## Calculated minimum direct gap, density and mean nearest-neighbour distance of crystals that contain aluminium

Here we look at 18 crystals that contain aluminium. For each one, the table gives the minimum direct gap, density and mean nearest-neighbour distance, calculated with PBEsol using VASP.

```
crystal,minimum direct gap (eV),density (g/cm³),mean nearest-neighbour distance (Å)
Al3Ga3WO12 (R3),3.135,6.1,1.892
AlGaCu2O4 (Imm2),1.510,5.7,1.873
LaAlO3 (P-3m1),2.758,5.7,2.118
AlGa3Ag4Se8 (C2),0.420,5.6,2.463
AlIn2Sb3 (Cc),0.229,5.3,2.720
Al2GaIn2Sb5 (Cm),0.344,5.1,2.691
ScAl2InSe6 (R3),1.328,5.1,2.575
Al2In5As6P (Imm2),0.240,5.0,2.558
YScAl2N4 (C2/m),1.576,4.8,2.109
Al4InSb5 (Cm),1.026,4.6,2.681
AlGaB2N4 (Amm2),3.108,4.4,1.692
Al2GaN3 (Pm),3.120,4.3,1.901
Al2BAs3 (I-4m2),0.818,4.1,2.301
Al5Sb3As2 (I-4m2),0.715,4.1,2.562
Al4SbAs3 (P3m1),0.538,3.9,2.487
AlN (P6_3/mmc),3.340,3.5,1.906
Al5In2P7 (I-4m2),1.308,3.2,2.398
AlP (zinc blende),3.152,2.4,2.369
```

Of all the crystals in the table, AlN has the largest minimum direct gap, 3.340 eV, and AlIn2Sb3 has the smallest, 0.229 eV. As a general tendency, the mean nearest-neighbour distance is smaller where the minimum direct gap is larger. The trend is not followed by AlP and AlGaCu2O4. The minimum direct gap of AlP is larger (3.152 eV, against 1.510 eV for AlGaCu2O4), while the mean nearest-neighbour distance of AlP, at 2.369 Å, is larger than the 1.873 Å of AlGaCu2O4. We can split the table into two groups: 4 crystals that contain nitrogen, with a mean minimum direct gap of 2.786 eV, and the rest, with a mean of 1.252 eV. The minimum direct gap is almost equal for Al3Ga3WO12 (3.135 eV) and AlP (3.152 eV). Their mean nearest-neighbour distance, however, differs clearly, with 1.892 Å for Al3Ga3WO12 and 2.369 Å for AlP.